Here the electron affinity, ionisation energy and band gap of 7 films that contain arsenic are shown. Each value was calculated in VASP, with LDA as the method. The structures were not relaxed in these calculations. They had already been relaxed with r2SCAN.

```
crystal,crystal structure,film,electron affinity (eV),ionisation energy (eV),band gap (eV)
YAsO4(110),I4_1/amd,10.0 Å,4.375,7.9,3.51
AlInAs2(100),Pmn2_1,4.2 Å,4.007,5.6,1.63
MgBe2As2(11-20),P-3m1,3.8 Å,3.826,5.5,1.70
AlGa2As3(010),Imm2,6.0 Å,5.211,5.5,0.25
CdGeAs2(110),I-42d,6.3 Å,4.877,5.4,0.48
ZnSnAsP(010),Cc,12.2 Å,4.703,5.2,0.47
In2CuAsSe2(100),I-4m2,8.4 Å,4.730,5.0,0.24
```

It can be seen that ionisation energy and band gap mostly rise together: the crystals with a higher ionisation energy usually have a larger band gap. An exception to this tendency is formed by AlGa2As3(010) and CdGeAs2(110). The ionisation energy of AlGa2As3(010) is higher (5.5 eV against 5.4 eV), yet its band gap (0.25 eV) is smaller than that of CdGeAs2(110) (0.48 eV).